Calculations with r2SCAN in VASP 6.6.1 give the band gap, volume per atom and density listed below for 15 crystals that contain selenium.

| crystal | structure | band gap (eV) | volume per atom (Å³) | density (g/cm³) |
|---|---|---|---|---|
| K2SeBr3Cl3 | R3m | 2.251 | 29.6 | 3.13 |
| Li2GeSe3 | Imm2 | 0.932 | 23.5 | 3.81 |
| ScAl2GaSe6 | R3 | 1.127 | 21.8 | 4.90 |
| MnSeO3 | Pnma | 2.288 | 12.3 | 4.91 |
| Ba2YScSe5 | Cmc2_1 | 1.912 | 29.7 | 4.99 |
| Cd2SeS | Pmc2_1 | 1.301 | 27.2 | 5.14 |
| Y2SeO2 | I4/mmm | 2.620 | 17.6 | 5.44 |
| ZnCu2GeSe4 | I-4 | 0.311 | 21.8 | 5.54 |
| Zn3Te2Se | Imm2 | 1.594 | 26.5 | 5.54 |
| Sn4TeSeS2 | C2/m | 0.000 | 27.0 | 5.73 |
| BeSnSe2 | R-3m | 0.000 | 20.7 | 5.74 |
| CdCu2SnTeSe3 | Cm | 0.000 | 25.9 | 5.78 |
| Mn2TeSe | P4/mmm | 0.769 | 22.5 | 5.85 |
| Zn3PbSe4 | Pm-3m | 0.000 | 21.6 | 6.91 |
| Pd4Bi4TeSe3 | R3 | 0.000 | 23.6 | 9.55 |

As a general tendency, the band gap is smaller where the density is higher. An exception is found in Y2SeO2 and Li2GeSe3: although the density of Y2SeO2 is higher (5.44 g/cm³ against 3.81 g/cm³), its band gap is larger than that of Li2GeSe3 (2.620 eV against 0.932 eV). Similarly, Mn2TeSe and Sn4TeSeS2 do not conform. The density of Mn2TeSe, 5.85 g/cm³, is higher than the 5.73 g/cm³ of Sn4TeSeS2. Even so, the band gap of Mn2TeSe (0.769 eV) is larger than that of Sn4TeSeS2 (0.000 eV).